The table lists mean nearest-neighbour distance, density of states near the Fermi level and work function for 10 films with (10-10) faces that contain nitrogen. All values were calculated with PBE in VASP.

```
crystal         crystal structure                    film  mean nearest-neighbour distance (Å)  DOS within 0.2 eV of the Fermi level (states/eV per atom)  work function (eV)
ZrN(10-10)                      –  8 Å, Zr at the surface                               2.2436                                                      0.386               3.423
Zr2HfN3(10-10)                  –  8 Å, Hf at the surface                               2.2334                                                      0.386               3.706
HfN(10-10)              NiAs type                  10.9 Å                               2.2275                                                      0.386               3.791
Zr2TaN3(10-10)                  –  8 Å, Ta at the surface                               2.2053                                                      0.329               3.771
Mo2N(10-10)              P6_3/mmc                   5.0 Å                               2.0932                                                      0.649               4.638
Hf2TiN3(10-10)              P-3m1                   8.2 Å                               2.0858                                                      0.462               4.034
InW2N3(10-10)                   –  8 Å, In at the surface                               2.0120                                                      0.422               3.669
TaW2N3(10-10)                   –  8 Å, Ta at the surface                               2.0077                                                      0.668               4.258
ZrTiN2(10-10)                R-3m                   5.4 Å                               1.9979                                                      0.560               3.801
Ti2CN(10-10)                 R-3m                   5.2 Å                               1.9548                                                      0.666               3.967
```

A larger mean nearest-neighbour distance tends to go with a lower density of states near the Fermi level. This is a tendency, not a strict rule. An exception: ZrN(10-10) has a larger mean nearest-neighbour distance than Zr2TaN3(10-10) (2.2436 Å against 2.2053 Å), yet its density of states near the Fermi level of 0.386 states/eV per atom is higher than the 0.329 states/eV per atom of Zr2TaN3(10-10). With 2.0932 Å and 2.0858 Å, the mean nearest-neighbour distances of Mo2N(10-10) and Hf2TiN3(10-10) nearly match. Their densities of states near the Fermi level, 0.649 states/eV per atom and 0.462 states/eV per atom, do not.